### Calculated work function and density of states near the Fermi level for a set of films with (100) faces

For 9 films with (100) faces, the work function and density of states near the Fermi level given below were computed with VASP at the r2SCAN+rVV10 level. The geometries used here were obtained from an earlier relaxation with r2SCAN.

| crystal | crystal structure | film | work function (eV) | DOS within 0.2 eV of the Fermi level (states/eV per atom) |
|---|---|---|---|---|
| Hf3Si2(100) | P4/mbm | 14.0 Å | 4.0 | 0.721 |
| Ti2SiGe(100) | C2/m | 8.7 Å | 3.8 | 0.636 |
| NiCu2Ag(100) | I-4m2 | 7.4 Å | 4.6 | 0.560 |
| LaPd2Sb2(100) | P4/nmm | 9.3 Å | 4.3 | 0.516 |
| Y2Pd2Pb(100) | P4/mbm | 11.6 Å | 3.1 | 0.475 |
| NiPtGe2(100) | Pmn2_1 | 3.6 Å | 5.1 | 0.463 |
| PdPtSiGe(100) | Pmn2_1 | 5.4 Å | 4.8 | 0.460 |
| ThSb2(100) | P4/nmm | 4.4 Å | 5.1 | 0.432 |
| CrP2(100) | C2/m | 14.1 Å | 4.7 | 0.343 |

The data indicate an inverse tendency: where the work function is larger, the density of states near the Fermi level is mostly lower. This tendency is not without exceptions. Although NiPtGe2(100) has the larger work function (5.1 eV against 4.7 eV for CrP2(100)), its density of states near the Fermi level of 0.463 states/eV per atom is higher than that of CrP2(100), 0.343 states/eV per atom.